**Maximum shift of a host atom, outward shift of the neighbours and defect formation energy of point defects in crystals that contain tellurium**

Here are 11 point defects in crystals that contain tellurium, each with its maximum shift of a host atom, outward shift of the neighbours and defect formation energy as calculated with PET-OMat-S+D3(BJ) in UPET.

```
crystal      crystal structure                                                    defect  max. shift of a host atom (Å)  mean outward shift of neighbours (Å)  defect formation energy (eV)
Mo4Te3S5                  P3m1                Te vacancy (site 1 of 3), cell of 35 atoms                            0.0                                 0.004                         2.103
Bi2TeSe2                  R-3m                       Bi-on-Se antisite, cell of 35 atoms                            0.1                                -0.015                         1.063
Mo2TeSe3                  Pmm2                              Te vacancy, cell of 23 atoms                            0.1                                -0.063                         2.794
Ga4Te2SeS                 P3m1         Se-on-Te antisite (site 3 of 4), cell of 48 atoms                            0.1                                -0.100                        -0.648
Sb2Te3                       –  Sb-on-Te antisite (3-fold site), sheet, cell of 45 atoms                            0.1                                -0.105                         0.577
Ga3InTe2S2                P3m1         Ga-on-Te antisite (site 2 of 2), cell of 32 atoms                            0.1                                 0.082                         2.062
Sb4Te5Se                  R-3m                Te vacancy (site 1 of 3), cell of 29 atoms                            0.2                                -0.111                         1.662
Al4TeSeS2                 P3m1                 S vacancy (site 2 of 2), cell of 71 atoms                            0.2                                -0.232                         4.086
Cd4TeSeS2                  R3m                              Te vacancy, cell of 31 atoms                            0.7                                -0.395                         1.780
Cd6TeSe2S3                  Cm                Se vacancy (site 2 of 2), cell of 35 atoms                            0.8                                -0.296                         2.732
Zn3Hg3TeSe5               P3m1        Se-on-Hg antisite (next to 4 Se), cell of 36 atoms                            1.3                                -0.008                         1.063
```

The outward shift of the neighbours and the defect formation energy show no clear relation in this table. The highest defect formation energy belongs to the S vacancy in Al4TeSeS2 (4.086 eV), the lowest defect formation energy to the Se-on-Te antisite in Ga4Te2SeS (-0.648 eV).

We consider neutral defects only. Atoms removed or added are exchanged with the pure elements.